Comparing effective electron mass, effective hole mass and band gap in crystals of space group Cm that contain oxygen

The table below collects the effective electron mass, effective hole mass and band gap for 8 crystals of space group Cm that contain oxygen, computed with r2SCAN in GPAW. Unlike the other columns, the mean atomic mass follows from the formula alone.

| crystal | electron mass (mₑ) | hole mass (mₑ) | band gap (eV) | mean atomic mass (u) |
|---|---|---|---|---|
| ZrSi2GeO8 | 0.61 | 2.58 | 4.41 | 29 |
| MgZnAl4O8 | 0.38 | 3.43 | 4.11 | 23 |
| HfSi2SnO8 | 0.44 | 2.16 | 3.88 | 40 |
| ZrHf2TiO8 | 1.18 | 2.90 | 3.35 | 52 |
| Si4GeSn2PbO16 | 0.35 | 1.59 | 2.29 | 37 |
| TaNb3N4O4 | 1.44 | 1.89 | 2.12 | 48 |
| MgZn7O8 | 0.22 | 0.69 | 1.54 | 38 |
| MgZn6CdO8 | 0.20 | 0.76 | 1.28 | 41 |

Nothing in the table has a band gap above that of ZrSi2GeO8, 4.41 eV, or below that of MgZn6CdO8, 1.28 eV. Most of the time, the crystal with the larger effective hole mass is also the one with the larger band gap. Not every pair fits. With 3.43 mₑ, MgZnAl4O8 has a larger effective hole mass than ZrSi2GeO8 (2.58 mₑ), and still its band gap of 4.11 eV is smaller than that of ZrSi2GeO8, 4.41 eV. Here's one grouping: 3 crystals that contain silicon, with a mean band gap of 3.53 eV, and the others, with a mean of 2.48 eV. Some of these crystals exist only on paper, and calculations of this kind cannot tell whether all of them can be made.